# Mean nearest-neighbour distance and formation energy for a set of crystals of space group Pm

Values: mean nearest-neighbour distance and formation energy of 10 crystals of space group Pm, obtained from PBE+D3(BJ) calculations run in GPAW. The mean atomic mass is not a calculated result but follows from the formula. These calculations do not show whether all of these crystals can be made. Some exist only on paper.

| crystal | mean nearest-neighbour distance (Å) | mean atomic mass (u) | formation energy (eV/atom) |
|---|---|---|---|
| Au2PH2Cl | 1.6545 | 77 | 0.082 |
| W3SnTe3Se5 | 2.6036 | 121 | -0.171 |
| TiRe2WTe8 | 2.7067 | 135 | -0.184 |
| TaPtAs2I2 | 2.6311 | 130 | -0.237 |
| WMo3Te7Se | 2.7017 | 120 | -0.243 |
| As4Se3SI4 | 2.6004 | 90 | -0.333 |
| GeSnSeS3 | 2.4882 | 61 | -0.392 |
| Ga4In4Se5S3 | 2.4873 | 77 | -0.559 |
| NbW3Se6S2 | 2.4991 | 99 | -0.718 |
| ScVAs2Cl2 | 2.4257 | 53 | -0.874 |

Of all entries, TiRe2WTe8 has the largest mean nearest-neighbour distance, at 2.7067 Å, while Au2PH2Cl has the smallest, at 1.6545 Å. Crystals with a larger mean nearest-neighbour distance mostly have a higher mean atomic mass as well. Compare GeSnSeS3 and Au2PH2Cl: the mean nearest-neighbour distance is 2.4882 Å against 1.6545 Å, so larger for GeSnSeS3, but the mean atomic mass of GeSnSeS3, 61 u, is lower than the 77 u of Au2PH2Cl. With mean nearest-neighbour distance 2.6311 Å for TaPtAs2I2 and 2.6004 Å for As4Se3SI4, the two are close, yet their mean atomic masses differ clearly: 130 u against 90 u.